The table lists the volume per atom, elastic constant C11 and elastic constant C44 of 8 crystals that contain phosphorus, calculated with PET-OMat-S in UPET. Mean atomic masses are taken from the formulas, not from the calculations.

```
crystal        structure  mean atomic mass (u)  volume per atom (Å³)  C11 (GPa)  C44 (GPa)
B4PN3               P3m1                    15                   7.2     320.04        218
GaB5As3P3           P3m1                    37                  14.1     245.66         74
Al5Sb2P3             R3m                    47                  24.3     110.47         31
CrNiP2             P-3m1                    43                  12.6     198.45        146
CaFeCoP2           I-4m2                    43                  14.4     244.79         81
AlB3As2P2            R3m                    34                  14.7     186.00         56
Ga3In2As4P         I-4m2                    77                  25.5     105.35         42
Co2P        antifluorite                    50                  11.4     438.04         87
```

The highest elastic constant C44 in the table belongs to B4PN3 (218 GPa), the lowest to Al5Sb2P3 (31 GPa). Crystals with a higher elastic constant C44 tend to have a smaller volume per atom.

An exception is CrNiP2. With a higher elastic constant C44 than Co2P (146 GPa and 87 GPa), it has the larger volume per atom (12.6 Å³ and 11.4 Å³). Crystals that contain arsenic, 3 in number, show a mean elastic constant C44 of 57 GPa, while the others show 113 GPa.